### Work function and mean nearest-neighbour distance for films that contain vanadium

Calculated work function and mean nearest-neighbour distance for 11 films that contain vanadium are given in the table. The calculations used LDA as implemented in Quantum ESPRESSO.

```
crystal         crystal structure                    film  work function (eV)  mean nearest-neighbour distance (Å)
VO2(100)                        –  11 Å, O at the surface                6.00                               1.8253
V5S2O8(100)                     –  11 Å, S at the surface                5.81                               1.8825
VAlFeCo(110)                F-43m                   7.9 Å                4.94                               2.3174
Hf3V2C5(001)                    –  12 Å, V at the surface                4.82                               2.0836
TiVCo2Si2(010)             P2_1/m                   3.6 Å                4.80                               2.2594
VReW(001)                       –  13 Å, V at the surface                4.68                               2.5319
Ta2VC3(001)                  Immm                   4.6 Å                4.50                               2.1031
VSi2(001)                    Fddd                  12.5 Å                4.43                               2.4286
TiVCN(11-20)                  R3m                   7.3 Å                4.04                               1.9452
Ta5VC6(100)                  C2/m                   6.6 Å                3.77                               2.1151
Sc2VN3(10-10)               P-3m1                  10.5 Å                3.16                               2.0306
```

Within this table, knowing the mean nearest-neighbour distance of a crystal tells one little about its work function. Sc2VN3(10-10) shows the smallest work function (3.16 eV), and VO2(100) the largest (6.00 eV).